The following table holds calculated values of the net spin moment per atom and effective electron mass for 7 crystals that contain oxygen. The calculations were done with PBE in CP2K 2026.2.

```
crystal,structure,net moment per atom (μB),electron mass (mₑ)
MnZn6O8,Fm-3m,0.2,0.237
InFeO3,R32,0.0,1.604
InFeBi2O6,R3,0.5,2.114
Cr2InBiO6,R3,0.6,2.263
VTeO4,P2_1/c,0.2,2.365
Rb3KNi2O4,Amm2,0.4,6.685
Li2InFeO4,I-4m2,0.0,6.783
```

For Rb3KNi2O4 and Li2InFeO4, the effective electron mass is nearly the same, 6.685 mₑ against 6.783 mₑ. Their net spin moments per atom, however, are clearly different, 0.4 μB against 0.0 μB. In this table, the net spin moment per atom does not follow the effective electron mass in any clear way.